## Calculated elastic constant C13, elastic constant C33 and transverse speed of sound for crystals that contain lanthanum

The table lists elastic constant C13, elastic constant C33 and transverse speed of sound for 14 crystals that contain lanthanum. All values were calculated with SevenNet-0 in SevenNet.

| crystal | C13 (GPa) | C33 (GPa) | transverse speed of sound (km/s) |
|---|---|---|---|
| LaLuRh6B4 (P6/mmm) | 162 | 259.78 | 2.564 |
| LaSc2TiO6 (P-3m1) | 120 | 149.05 | 2.849 |
| La2ScFeO6 (P-6m2) | 111 | 198.53 | 2.901 |
| NaLaHf2O6 (P4/mmm) | 109 | 335.66 | 3.283 |
| LaAlO3 (R-3c) | 95 | 331.48 | 3.067 |
| La2NbVO8 (I-4) | 79 | 146.00 | 2.511 |
| LaAl3Hg (I4mm) | 66 | 104.12 | 1.421 |
| LaHS (P4/nmm) | 61 | 101.53 | 2.604 |
| La2SnPbO6 (R-3) | 37 | 96.98 | 2.248 |
| LaPbO (P4/nmm) | 37 | 57.35 | 1.379 |
| La2HfPbO6 (R-3) | 34 | 105.62 | 2.218 |
| Li3LaBiP (P3m1) | 32 | 77.45 | 2.022 |
| Li3LaSbP (P3m1) | 32 | 82.93 | 2.331 |
| LaSmCl6 (P-6) | 30 | 66.39 | 2.060 |

No crystal in the table exceeds NaLaHf2O6 in transverse speed of sound, at 3.283 km/s. None falls below LaPbO, at 1.379 km/s. Crystals with a higher transverse speed of sound tend to have a higher elastic constant C33. Exceptions exist. Take Li3LaSbP: its transverse speed of sound, 2.331 km/s, is higher than that of LaAl3Hg, 1.421 km/s. Yet its elastic constant C33, 82.93 GPa, is lower than that of LaAl3Hg, 104.12 GPa. Compare also LaSc2TiO6 and LaLuRh6B4. LaSc2TiO6 has the higher transverse speed of sound: 2.849 km/s, while LaLuRh6B4 has 2.564 km/s. Its elastic constant C33 is nevertheless lower: 149.05 GPa, while LaLuRh6B4 has 259.78 GPa. The transverse speed of sound of LaLuRh6B4 is 2.564 km/s, that of LaHS is 2.604 km/s, nearly the same. The elastic constant C33 is 259.78 GPa for LaLuRh6B4 but 101.53 GPa for LaHS. Averaged over the 3 crystals that contain lead, the transverse speed of sound is 1.948 km/s. Over all other crystals it is 2.510 km/s.